## Calculated maximum atomic spin moment, volume per atom and density of crystals of space group Immm

All entries in the table come from PBE calculations in GPAW 26.7.0 and give the maximum atomic spin moment, volume per atom and density of 6 crystals of space group Immm.

| crystal | max. spin moment of an atom (μB) | volume per atom (Å³) | density (g/cm³) |
|---|---|---|---|
| Mn2Pt | 3.5 | 14.89 | 11.33 |
| CrGa4 | 2.9 | 18.73 | 5.87 |
| AlCo3 | 1.6 | 11.55 | 7.32 |
| Ni2Pt | 0.8 | 12.63 | 13.70 |
| Sc3FeC4 | 0.7 | 11.13 | 4.45 |
| Mg2CuO3 | 0.6 | 9.68 | 4.58 |

In most cases, the larger the volume per atom, the larger the maximum atomic spin moment. Compared with Mn2Pt, CrGa4 has a larger volume per atom (18.73 Å³ versus 14.89 Å³) and yet a smaller maximum atomic spin moment (2.9 μB versus 3.5 μB). Densities obtained with PBE are usually slightly low, because the volumes come out slightly larger than measured.